## Change in volume per atom and distance to the site's neighbours across a set of point defects in crystals that contain arsenic

For this report, 10 point defects in crystals that contain arsenic were studied. Their change in volume per atom and distance to the site's neighbours, as calculated with PBEsol in the unnamed code, are shown in the table.

```
crystal         crystal structure                      defect  change in volume (%)  mean distance to neighbours (Å)
AlAs                     wurtzite   O-doped, cell of 48 atoms                  −2.6                             2.07
In3AsP2                      P3m1                      25% Ge                   2.0                             2.66
SrPdAs                   P6_3/mmc  Ag-doped, cell of 24 atoms                   0.6                             2.52
CdAs2                      I4_122   S-doped, cell of 24 atoms                   0.3                             2.56
AlGa10InAs2P10                 P1  Ge-doped, cell of 24 atoms                   1.0                             2.44
In4AsP3                        Cm  Pb-doped, cell of 32 atoms                   1.6                             2.72
Ga3Sb2As                   Cmc2_1                    4.17% Si                   0.3                             2.56
Ga2InSb2As                   P3m1  Te-doped, cell of 24 atoms                   1.1                             2.82
Cs4CdAsP                      R3m  Zn-doped, cell of 28 atoms                  −1.3                             2.25
AlGaSbAs                     Pmm2  Ge-doped, cell of 32 atoms                   0.1                             2.46
```

Among these crystals, the change in volume per atom is largest for In3AsP2 with 25% Ge (2.0 %) and smallest for O-doped AlAs (−2.6 %). There is a general tendency for the distance to the site's neighbours and the change in volume per atom to rise together, so a larger distance to the site's neighbours usually comes with a larger change in volume per atom. S-doped CdAs2 departs from this tendency: its distance to the site's neighbours is larger than that of Ge-doped AlGa10InAs2P10 (2.56 Å against 2.44 Å), yet its change in volume per atom is smaller (0.3 % against 1.0 %). Te-doped Ga2InSb2As and In3AsP2 with 25% Ge also go against the tendency. Although Te-doped Ga2InSb2As has a larger distance to the site's neighbours than In3AsP2 with 25% Ge, at 2.82 Å versus 2.66 Å, the change in volume per atom of Te-doped Ga2InSb2As is smaller, with 1.1 % against 2.0 % for In3AsP2 with 25% Ge. The 4 crystals that contain indium have a mean change in volume per atom of 1.4 %, while the others have a mean change in volume per atom of −0.4 %.